Results for crystals of space group P4/nmm: formation energy, volume per atom and density of states near the Fermi level

For 8 crystals of space group P4/nmm, we calculated the formation energy, volume per atom and density of states near the Fermi level with SCAN, using VASP. The results are collected in the table. The column with the mean atomic mass was not calculated in the simulations but taken from the formula of each crystal.

| crystal | formation energy (eV/atom) | volume per atom (Å³) | DOS within 0.2 eV of the Fermi level (states/eV per atom) | mean atomic mass (u) |
|---|---|---|---|---|
| TiVN | −1.38 | 10.93 | 0.4 | 37.6 |
| TiV2N | −1.02 | 11.55 | 0.7 | 40.9 |
| TiTa2N | −0.89 | 13.89 | 0.6 | 105.9 |
| TiMo2N | −0.89 | 12.73 | 0.6 | 63.4 |
| TiVC | −0.65 | 11.57 | 0.7 | 36.9 |
| HfTaSi | −0.65 | 17.41 | 0.4 | 129.2 |
| TiTaSi | −0.54 | 16.31 | 0.5 | 85.6 |
| TaVSi | −0.20 | 15.25 | 0.7 | 86.7 |

With 17.41 Å³, the volume per atom of HfTaSi is the largest in this table. The volume per atom of TiVN, 10.93 Å³, is the smallest. If you compare the mean atomic mass and the volume per atom column, you will see that a higher mean atomic mass mostly goes with a larger volume per atom.

TiTa2N and TiTaSi go against this tendency. The mean atomic mass is 105.9 u for TiTa2N and 85.6 u for TiTaSi, so it is higher for TiTa2N, but the volume per atom of TiTa2N is smaller: 13.89 Å³ compared with 16.31 Å³. If you split the table into the 3 crystals that contain silicon and the rest, the mean volume per atom is 16.32 Å³ for the first group and 12.13 Å³ for the second.